Computed formation energy, density and volume per atom of crystals of space group Cmmm

Using Quantum ESPRESSO 7.5 with PBEsol, we calculated the formation energy, density and volume per atom of 9 crystals of space group Cmmm, and the results are collected in the table. The mean atomic mass needs no calculation beyond the formula itself.

\begin{tabular}{lrrrr}
\hline
crystal & formation energy (eV/atom) & density (g/cm³) & volume per atom (Å³) & mean atomic mass (u) \\
\hline
Al3Ni5 & -0.563 & 6.9 & 11.31 & 46.8 \\
TiTeO4 & -1.931 & 5.4 & 12.18 & 39.9 \\
TiTa3C4 & -0.784 & 12.4 & 10.70 & 79.8 \\
AlFeCo2 & -0.311 & 7.5 & 11.18 & 50.2 \\
TiSi & -0.624 & 4.5 & 14.11 & 38.0 \\
Si4CN3 & 0.162 & 3.8 & 9.00 & 20.8 \\
FeCoNi2 & -0.042 & 9.1 & 10.61 & 58.0 \\
ReW2O9 & -2.009 & 6.5 & 14.87 & 58.2 \\
Al4NiPt2Ru & -0.829 & 10.3 & 13.31 & 82.2 \\
\hline
\end{tabular}

In general, a higher density goes with a higher mean atomic mass in this table. For AlFeCo2 (density 7.5 g/cm³, mean atomic mass 50.2 u) and ReW2O9 (density 6.5 g/cm³, mean atomic mass 58.2 u), the tendency fails: the higher density belongs to AlFeCo2, yet its mean atomic mass is lower.

Volume per atom explains why ReW2O9 is less dense than AlFeCo2 although its atoms are heavier: 14.87 Å³ against 11.18 Å³. Density is mean atomic mass divided by this volume. Among all entries, TiTa3C4 shows the highest density (12.4 g/cm³) and Si4CN3 the lowest (3.8 g/cm³).